**Table of maximum atomic spin moment and maximum gap near the Fermi level for nitrogen-doped crystals that contain sulfur**

The table lists the maximum atomic spin moment and maximum gap near the Fermi level of 7 nitrogen-doped crystals that contain sulfur. All values were calculated with r2SCAN in the unnamed plane-wave code.

<table>
<tr><th>crystal</th><th>crystal structure</th><th>defect</th><th>max. spin moment of an atom (μB)</th><th>max. gap near the Fermi level (eV)</th></tr>
<tr><td>Na4SeSO8</td><td>F222</td><td>N-doped, cell of 28 atoms</td><td>0.56</td><td>2.5</td></tr>
<tr><td>KAuS</td><td>Cmcm</td><td>N-doped, cell of 24 atoms</td><td>0.57</td><td>1.2</td></tr>
<tr><td>ZnGa2S4</td><td>I-4</td><td>N-doped, cell of 35 atoms</td><td>0.63</td><td>1.7</td></tr>
<tr><td>In5AgSe4S4</td><td>P-42m</td><td>N-doped, cell of 28 atoms</td><td>0.71</td><td>0.4</td></tr>
<tr><td>VS2O8</td><td>R3</td><td>N-doped, cell of 33 atoms</td><td>0.83</td><td>0.7</td></tr>
<tr><td>CoSO4</td><td>Cmcm</td><td>N-doped, cell of 36 atoms</td><td>2.68</td><td>0.6</td></tr>
<tr><td>CsFeS2</td><td>Immm</td><td>N-doped, cell of 32 atoms</td><td>3.30</td><td>0.6</td></tr>
</table>

A larger maximum gap near the Fermi level tended to go with a smaller maximum atomic spin moment in this table. An example that did not follow was N-doped CoSO4 against N-doped In5AgSe4S4. The maximum gap near the Fermi level was 0.6 eV for N-doped CoSO4 and 0.4 eV for N-doped In5AgSe4S4, yet the maximum atomic spin moment of N-doped CoSO4 (2.68 μB) was larger than that of N-doped In5AgSe4S4 (0.71 μB). N-doped CsFeS2 came out with the largest maximum atomic spin moment (3.30 μB), while N-doped Na4SeSO8 had the smallest (0.56 μB).